The table below lists the calculated minimum direct gap, electron affinity and ionisation energy of 9 single layers. All values were obtained with PBE+D2 in Quantum ESPRESSO. The calculations start from structures that had already been relaxed with PBE+D3(BJ).

```
crystal	minimum direct gap (eV)	electron affinity (eV)	ionisation energy (eV)
MgBr2	4.85	2.48	7.325
MoSe2	1.56	3.74	5.297
InTe	1.65	3.88	5.474
GaGeTe	1.00	4.06	5.008
Sb2Se3	0.86	4.35	5.166
NbIBrO	0.99	4.74	5.536
Sc2Te3	0.99	4.76	5.154
ZrNCl	2.15	4.76	6.681
Nb2O5	2.99	6.32	9.282
```

Among these crystals, MgBr2 has the largest minimum direct gap at 4.85 eV, while Sb2Se3 has the smallest at 0.86 eV. There is a broad tendency for the ionisation energy to be higher in crystals whose minimum direct gap is larger. An exception is MoSe2: its minimum direct gap is larger than that of NbIBrO (1.56 eV against 0.99 eV), yet its ionisation energy is lower (5.297 eV against 5.536 eV). GaGeTe and Sb2Se3 likewise do not follow the pattern: with a minimum direct gap of 1.00 eV, GaGeTe lies above Sb2Se3 at 0.86 eV, but the ionisation energy of GaGeTe, 5.008 eV, is lower than the 5.166 eV found for Sb2Se3.